# Calculated volume per atom and formation energy across crystals that contain lithium

Here we have 12 crystals that contain lithium. Their volume per atom and formation energy were computed with MACE-MPA-0, using MACE.

\begin{tabular}{lrrr}
\hline
crystal & structure & volume per atom (Å³) & formation energy (eV/atom) \\
\hline
BaLi2Si & Pmmn & 24.91 & -0.2762 \\
CaLi2GeO4 & I-42m & 11.42 & -2.3894 \\
Li2Mg & cubic Laves & 19.88 & -0.0061 \\
KLi3PbO4 & P-1 & 12.92 & -1.6570 \\
KLiNb2Se6 & R32 & 25.09 & -0.7197 \\
Li2GaInO4 & P-3m1 & 12.64 & -1.7868 \\
LiRh2Si2 & P4/mbm & 13.61 & -0.7595 \\
Li4ZrO4 & Cmcm & 11.19 & -2.5071 \\
LiCo4Bi2P & P4/mmm & 19.48 & -0.0216 \\
LiAg3Br4 & C2/m & 24.34 & -0.7458 \\
LiHg3 & P6\_3/mmc & 22.53 & -0.1911 \\
Li2InAg & F-43m & 18.11 & -0.3002 \\
\hline
\end{tabular}

On the whole, the formation energy follows the volume per atom: a crystal with a larger volume per atom usually has a higher formation energy. The tendency does not hold for KLiNb2Se6 and Li2Mg. The volume per atom is 25.09 Å³ for KLiNb2Se6 and 19.88 Å³ for Li2Mg, while the formation energy is -0.7197 eV/atom and -0.0061 eV/atom respectively, so the formation energy of KLiNb2Se6 is lower. The 4 crystals that contain oxygen have a mean formation energy of -2.0851 eV/atom, and the others one of -0.3775 eV/atom.